Point defects in crystals that contain nitrogen: calculated density of states near the Fermi level and outward shift of the neighbours

Listed below are the density of states near the Fermi level and outward shift of the neighbours of 8 point defects in crystals that contain nitrogen, as calculated using PBE and the unnamed code.

| crystal | crystal structure | defect | DOS within 0.4 eV of the Fermi level (states/eV per atom) | mean outward shift of neighbours (Å) |
|---|---|---|---|---|
| Hf2CN | C2/m | C vacancy, cell of 31 atoms | 0.24 | 0.08 |
| Hf4AlN3 | P6_3/mmc | Al-on-N antisite (site 1 of 2), cell of 48 atoms | 0.26 | 0.21 |
| Zr4HfC2N3 | Cm | N vacancy (site 3 of 3), cell of 29 atoms | 0.26 | 0.07 |
| ZrHfTiN3 | Imm2 | Hf vacancy, cell of 29 atoms | 0.29 | 0.09 |
| Hf2Nb3WN6 | P3m1 | W-on-Hf antisite (site 1 of 2), cell of 48 atoms | 0.32 | -0.04 |
| Nb3CN2 | P-6m2 | C vacancy, cell of 23 atoms | 0.35 | 0.03 |
| TiMo7N8 | P3m1 | Ti-on-Mo antisite (site 1 of 3), cell of 32 atoms | 0.47 | -0.02 |
| Ta2CN | P3m1 | N vacancy, cell of 35 atoms | 0.48 | -0.10 |

- The largest outward shift of the neighbours in the table is that of the Al-on-N antisite in Hf4AlN3, at 0.21 Å, whereas the N vacancy in Ta2CN, at -0.10 Å, has the smallest.
- The density of states near the Fermi level tends to be lower where the outward shift of the neighbours is larger, although the trend is not strict.
- One departure from the trend involves the Al-on-N antisite in Hf4AlN3 and the C vacancy in Hf2CN: the Al-on-N antisite in Hf4AlN3 has the larger outward shift of the neighbours of the two (0.21 Å versus 0.08 Å) but the higher density of states near the Fermi level (0.26 states/eV per atom versus 0.24 states/eV per atom).
- Separating the 5 crystals that contain hafnium from the others gives mean values of the outward shift of the neighbours of 0.08 Å and -0.03 Å, respectively.